We calculated volume per atom and minimum direct gap for 9 crystals that contain lithium. All values come from r2SCAN calculations carried out in VASP.

```
crystal	structure	volume per atom (Å³)	minimum direct gap (eV)
LiCu7O4	C2/m	12.72	1.108
LiN3	C2/m	10.55	4.558
LiAuTe4	P2/c	29.90	0.835
LiTaO3	Pnma	10.13	3.153
LiMgN	half-Heusler	10.14	3.167
LiLaNb2O7	I-4m2	13.38	2.300
LiInSe2	R-3m	21.59	1.526
LiIn5Se8	F-43m	26.10	0.330
Li2CdSnS4	Pmn2_1	22.80	2.497
```

- Of all the entries, LiAuTe4 reaches the largest volume per atom and LiTaO3 the smallest, with 29.90 Å³ and 10.13 Å³ respectively.
- In most pairs of crystals, the one with the larger volume per atom has the smaller minimum direct gap.
- A departure from this pattern is seen for Li2CdSnS4 and LiCu7O4. Their volumes per atom are 22.80 Å³ and 12.72 Å³, so Li2CdSnS4 has the larger volume per atom, but the minimum direct gaps are 2.497 eV and 1.108 eV, so the minimum direct gap of Li2CdSnS4 is larger.
- The mean volume per atom is 12.08 Å³ for the 3 crystals that contain oxygen and 20.18 Å³ for all other entries.